What follows is a table of shear modulus and Poisson's ratio for 14 crystals that contain titanium, computed with VASP at the r2SCAN level. The mean atomic mass is included for reference and comes from the formula, not from the calculations.

```
crystal     structure  shear modulus (GPa)  mean atomic mass (u)  Poisson's ratio
TiSi3O8          Pmmm               182.09                 21.68            0.235
Ba2ZrTiO6       Fm-3m               107.63                 50.97            0.241
Hf3TiN4         Pm-3m               179.80                 79.92            0.242
Sr2TiSnO6       Fm-3m               106.20                 43.78            0.249
TiNbN2         P4/mmm               163.48                 42.20            0.275
MgTi        CsCl type                38.24                 36.09            0.280
TiNi3      Cu3Au type               105.71                 55.99            0.285
BaTiF6           R-3m                27.58                 37.40            0.298
Ti3Hg      Cu3Au type                54.48                 86.05            0.310
MgTiN2          I-42d                65.06                 25.05            0.314
TiSi        NiAs type                48.16                 37.98            0.317
Ti3Sn      Cu3Au type                49.17                 65.58            0.323
Ti3Pd5         P4/mmm                47.80                 84.46            0.376
TiO2           P6_222                11.61                 26.62            0.433
```

Looking at the shear modulus and the Poisson's ratio side by side, one tends to fall as the other rises: a higher shear modulus mostly comes with a lower Poisson's ratio. An example that runs the other way is MgTiN2, whose shear modulus of 65.06 GPa is higher than the 38.24 GPa of MgTi, while its Poisson's ratio, 0.314, is higher than the 0.280 found for MgTi. The Poisson's ratio ranges from 0.235 for TiSi3O8 up to 0.433 for TiO2.